For 15 crystals of space group R-3m, the density and mean nearest-neighbour distance given below were computed with UPET at the PET-OMat-S level. The mean atomic mass is fixed by the chemical formula and therefore does not depend on the calculations.

| crystal | density (g/cm³) | mean atomic mass (u) | mean nearest-neighbour distance (Å) |
|---|---|---|---|
| HgCN2 | 6.754 | 60.2 | 1.55 |
| CrMoN2 | 7.748 | 44.0 | 2.08 |
| LiScF4 | 3.072 | 21.3 | 2.12 |
| Ti6NbN7 | 5.778 | 34.2 | 2.13 |
| MgMnO2 | 4.373 | 27.8 | 2.17 |
| WMoC2 | 12.039 | 76.0 | 2.18 |
| ZrVC2 | 6.301 | 41.5 | 2.18 |
| Ca2N | 2.195 | 31.4 | 2.43 |
| MnNi | 8.780 | 56.8 | 2.46 |
| CaGa2P2 | 3.739 | 48.3 | 2.55 |
| Nb2Co3Ag | 9.230 | 78.4 | 2.58 |
| CuPt | 15.426 | 129.3 | 2.67 |
| WMo3 | 12.324 | 117.9 | 2.74 |
| KCrSe2 | 4.314 | 62.3 | 2.76 |
| GaCuTe2 | 6.998 | 97.1 | 2.81 |

Among the crystals considered, GaCuTe2 has the largest mean nearest-neighbour distance (2.81 Å), while HgCN2 has the smallest (1.55 Å). Crystals with a larger mean nearest-neighbour distance tend to have a higher mean atomic mass. A counterexample is given by Ca2N and HgCN2. With a mean nearest-neighbour distance of 2.43 Å, Ca2N exceeds HgCN2 (1.55 Å) in this respect, but its mean atomic mass, 31.4 u, is lower than the 60.2 u found for HgCN2. Similarly, CaGa2P2 and WMoC2 depart from the trend: although the mean nearest-neighbour distance of CaGa2P2 is larger (2.55 Å compared with 2.18 Å), its mean atomic mass is lower (48.3 u versus 76.0 u). Although WMo3 and KCrSe2 have nearly the same mean nearest-neighbour distance (2.74 Å and 2.76 Å), their mean atomic mass differs clearly, at 117.9 u and 62.3 u.